Table of effective electron mass, band gap and effective hole mass: crystals that contain lead

The effective electron mass, band gap and effective hole mass of 6 crystals that contain lead were computed with SIESTA 5.4.2, using PBE+D3(BJ), and are shown in the following table. The crystal structures had been relaxed with PBEsol before these calculations.

| crystal | structure | electron mass (mₑ) | band gap (eV) | hole mass (mₑ) |
|---|---|---|---|---|
| Na2PbO2 | P2_12_12_1 | 1.0 | 2.2 | 1.06 |
| Si3PbC4 | P-43m | 0.6 | 2.0 | 0.62 |
| CsRbPb2Cl6 | P4/mmm | 0.3 | 2.0 | 0.19 |
| Cs4SnPb3Cl12 | Im-3m | 0.2 | 1.6 | 0.16 |
| CsRbPb2Br6 | P4/mmm | 0.2 | 1.5 | 0.14 |
| Cs4Sn3PbCl12 | Im-3m | 0.2 | 0.9 | 0.10 |

The mean effective electron mass is 0.2 mₑ for the 3 crystals that contain chlorine and 0.6 mₑ for all others. There is a tendency for the effective hole mass to be larger when the effective electron mass is larger.